The values in the table come from r2SCAN calculations in VASP and give the band gap and mean nearest-neighbour distance of 10 crystals of space group Pbam.

```
crystal   band gap (eV)  mean nearest-neighbour distance (Å)
Mg2SiO4             5.5                                 1.86
Ta2O5               3.5                                 1.86
Ca2SnO4             3.5                                 2.16
Ca2GeO4             3.4                                 2.03
Nb2O5               3.0                                 1.85
Ca2PbO4             1.9                                 2.23
Cd2SnO4             1.1                                 2.13
Nb2Pd3S8            0.8                                 2.36
Nb2Se5              0.3                                 2.42
Ti3Rh5              0.0                                 2.56
```

The mean nearest-neighbour distance ranges from 1.85 Å for Nb2O5 to 2.56 Å for Ti3Rh5. Where the mean nearest-neighbour distance is larger, the band gap is mostly smaller. Ca2SnO4 and Nb2O5 go against this tendency: Ca2SnO4 has the larger mean nearest-neighbour distance (2.16 Å against 1.85 Å), yet its band gap is larger (3.5 eV against 3.0 eV). The series Ca2GeO4 2.03 Å, Ca2SnO4 2.16 Å, Ca2PbO4 2.23 Å replaces one element by the next one down its group, and the mean nearest-neighbour distance increases at every step. Although Mg2SiO4 and Nb2O5 share almost the same mean nearest-neighbour distance (1.86 Å and 1.85 Å), their band gap is clearly different, 5.5 eV and 3.0 eV.